**Table of Debye temperature, Poisson's ratio and density for crystals of space group Pmmn**

The table below gives the Debye temperature, Poisson's ratio and density of 12 crystals of space group Pmmn, calculated with PET-OMat-S in UPET. The mean atomic mass is not a calculated result but follows from the formula.

| crystal | elastic Debye temperature (K) | Poisson's ratio | mean atomic mass (u) | density (g/cm³) |
|---|---|---|---|---|
| CoCu2Sn | 277 | 0.373 | 76 | 9.202 |
| Ni3Pd | 358 | 0.357 | 71 | 9.753 |
| NiCu2Sn | 293 | 0.356 | 76 | 9.153 |
| NiPdSi2 | 387 | 0.352 | 55 | 7.029 |
| Cu3Bi | 224 | 0.348 | 100 | 10.142 |
| SrLaPd4Ge4 | 242 | 0.342 | 94 | 7.784 |
| NbVNi4 | 426 | 0.333 | 63 | 8.523 |
| CoCu | 408 | 0.320 | 61 | 8.972 |
| Mn3Fe3Ge2 | 471 | 0.310 | 60 | 8.535 |
| VNi3 | 484 | 0.309 | 57 | 8.449 |
| TiNiSi2 | 490 | 0.308 | 41 | 4.961 |
| InAs | 270 | 0.242 | 95 | 6.725 |

Where the mean atomic mass is higher, the Debye temperature is generally lower. NbVNi4 is an exception: its mean atomic mass is higher than that of NiPdSi2 (63 u against 55 u), yet its Debye temperature is higher (426 K against 387 K). The Debye temperature ranges from 224 K for Cu3Bi to 490 K for TiNiSi2. For the 6 crystals that contain nickel, the Debye temperature averages 406 K. The remaining entries average 315 K.